Energy of the first bright exciton, exciton binding energy and refractive index at 589 nm with excitons of crystals that contain titanium

Calculated values, HSE06+BSE in VASP: energy of the first bright exciton, exciton binding energy and refractive index at 589 nm with excitons for 11 crystals that contain titanium, one row per crystal. The structures are not relaxed at this level. I took them from an r2SCAN relaxation done beforehand.

```
crystal,structure,first bright exciton (eV),binding energy of the lowest direct exciton (eV),"refractive index at 589 nm, with excitons"
TiZn2SnO6,R3,4.11,0.4,2.29
Ti2SnPbO6,I4mm,2.88,0.4,2.60
BaTiO3,Amm2,3.76,0.4,2.42
MgTi2PbO6,Pmm2,3.89,0.7,2.29
Zr2TiGeO8,I-4,4.46,0.7,2.32
Mg2TiSnO6,R3,4.13,0.8,2.12
MgTiO3,R3c,4.46,0.9,2.30
MgZrTiO5,Cmc2_1,4.07,1.0,2.15
TiO2,Fd-3m,3.91,1.0,1.97
SrCaTi2O6,R3,4.36,1.1,2.20
Sr6TiO8,Fm-3m,3.50,1.4,2.00
```

The exciton binding energy and the refractive index at 589 nm with excitons tend to move in opposite directions in this table, although a few rows break the pattern. Compare Zr2TiGeO8 and TiZn2SnO6. The exciton binding energy of Zr2TiGeO8 is larger (0.7 eV against 0.4 eV), and still its refractive index at 589 nm with excitons is higher (2.32 against 2.29).

There is one more case of this kind. Although the exciton binding energy of SrCaTi2O6 (1.1 eV) is larger than that of Mg2TiSnO6 (0.8 eV), the refractive index at 589 nm with excitons of SrCaTi2O6 is higher, 2.20 compared with 2.12 for Mg2TiSnO6. Averaged over the 3 crystals that contain tin, the exciton binding energy is 0.5 eV. For the rest it is 0.9 eV.